The table below lists elastic constant C13 and minimum optical phonon frequency for 10 crystals that contain tellurium, calculated with LDA in Quantum ESPRESSO.

\begin{tabular}{lrr}
\hline
crystal & C13 (GPa) & min. optical phonon at Γ (cm⁻¹) \\
\hline
MoTeSe (P-6m2) & 14.89 & 29.14 \\
ScIn3Te4 (I-42m) & 24.07 & -26.56 \\
LiSbTe2 (R-3m) & 24.64 & 67.91 \\
MgCd2Te2Se (P3m1) & 31.38 & 26.42 \\
ZnCd2Te2Se (P3m1) & 36.55 & 26.27 \\
BeCd2Te2Se (P3m1) & 38.21 & 25.33 \\
ZnCd2HgTe4 (P-4m2) & 42.44 & 22.16 \\
ZnHg2Te3 (I-4m2) & 43.51 & 22.09 \\
Sn3TeSe2 (P-3m1) & 44.99 & 36.90 \\
Be2TeSe (I-42d) & 49.63 & 111.53 \\
\hline
\end{tabular}

No clear link between minimum optical phonon frequency and elastic constant C13 appears in these data. Minimum optical phonon frequency is highest for Be2TeSe (111.53 cm⁻¹) and lowest for ScIn3Te4 (-26.56 cm⁻¹). Negative entries in the phonon table denote imaginary frequencies. Their presence shows that the structure is not stable in this form.